The formation energy, density and lattice parameter a given here for 9 crystals of space group P4/nmm were calculated, with rev-vdW-DF2 as the method and VASP as the code. The mean atomic mass is listed for reference and follows from the formula, not from any calculation.

```
crystal  formation energy (eV/atom)  mean atomic mass (u)  density (g/cm³)   a (Å)
GeSnTe2                        0.03                111.63            6.211  5.3035
Cd2TeSe                       -0.36                107.85            6.953  4.1704
FeTe                          -0.04                 91.72            7.207  3.6184
P2Te                           0.17                 63.18            4.808  3.7462
Fe3Se2S                       -0.40                 59.59            5.707  3.6254
ZnSn2O3                       -1.35                 58.47            5.609  3.9044
SrGeCl4                       -1.73                 50.34            3.327  5.1542
KLiSe                         -1.27                 41.67            2.861  4.4840
ZnCu2O3                       -0.75                 40.08            5.308  3.8787
```

In most cases, the crystal with the higher formation energy also has the higher mean atomic mass. Against the tendency, the mean atomic mass of P2Te is lower than that of Cd2TeSe (63.18 u against 107.85 u), even though P2Te has the higher formation energy (0.17 eV/atom against -0.36 eV/atom). For the 4 entries that contain tellurium, the formation energy averages -0.05 eV/atom. The remaining entries average -1.10 eV/atom. Of all entries, P2Te has the highest formation energy (0.17 eV/atom), while SrGeCl4 has the lowest (-1.73 eV/atom).